## Table of minimum direct gaps for crystals that contain germanium

The minimum direct gaps of 7 crystals that contain germanium are tabulated below. I obtained them from calculations with GLLB-SC, carried out in GPAW. All structures used here had already been relaxed with PBEsol. The mean atomic mass in the table is not a calculated result. It follows directly from the chemical formula. These calculations do not show whether all of these crystals can be made. Some of them exist only on paper.

| crystal | mean atomic mass (u) | minimum direct gap (eV) |
|---|---|---|
| Si7Ge (Amm2) | 33.65 | 1.0 |
| Si9Ge (Imm2) | 32.54 | 1.2 |
| Si9Ge (I-4) | 32.54 | 1.7 |
| AlCuGeSe4 (I-4) | 68.43 | 1.9 |
| Al2GeSnO6 (R3) | 34.13 | 3.0 |
| Ge2SiN4 (Cc) | 32.77 | 4.3 |
| Si4GeSnN8 (Pm) | 29.70 | 4.7 |

Knowing the minimum direct gap of a crystal in this set tells me little about its mean atomic mass.